The band gaps shown here were calculated for 10 crystals of space group R3m that contain chlorine with Quantum ESPRESSO at the LDA level. All structures were taken from an earlier relaxation with PBE+D3(BJ). The mean atomic masses were not computed but derived from the formulas.

```json
[
  {"crystal": "Hf2BrN2Cl", "mean atomic mass (u)": 83.39, "band gap (eV)": 1.955},
  {"crystal": "ZrHfN2Cl2", "mean atomic mass (u)": 61.44, "band gap (eV)": 1.871},
  {"crystal": "LaNbN2Cl2", "mean atomic mass (u)": 55.12, "band gap (eV)": 1.645},
  {"crystal": "Zr2BrN2Cl", "mean atomic mass (u)": 54.30, "band gap (eV)": 1.539},
  {"crystal": "AlInPCl", "mean atomic mass (u)": 52.06, "band gap (eV)": 0.380},
  {"crystal": "TaAsCl", "mean atomic mass (u)": 97.11, "band gap (eV)": 0.000},
  {"crystal": "AlAuPCl", "mean atomic mass (u)": 72.59, "band gap (eV)": 0.000},
  {"crystal": "InCuAsCl", "mean atomic mass (u)": 72.18, "band gap (eV)": 0.000},
  {"crystal": "AlAgPCl", "mean atomic mass (u)": 50.32, "band gap (eV)": 0.000},
  {"crystal": "AlCuAsCl", "mean atomic mass (u)": 50.23, "band gap (eV)": 0.000}
]
```

Splitting the table by whether the crystals contain nitrogen gives a mean band gap of 1.752 eV for those 4 and 0.063 eV for the others. The table shows no clear relation between mean atomic mass and band gap.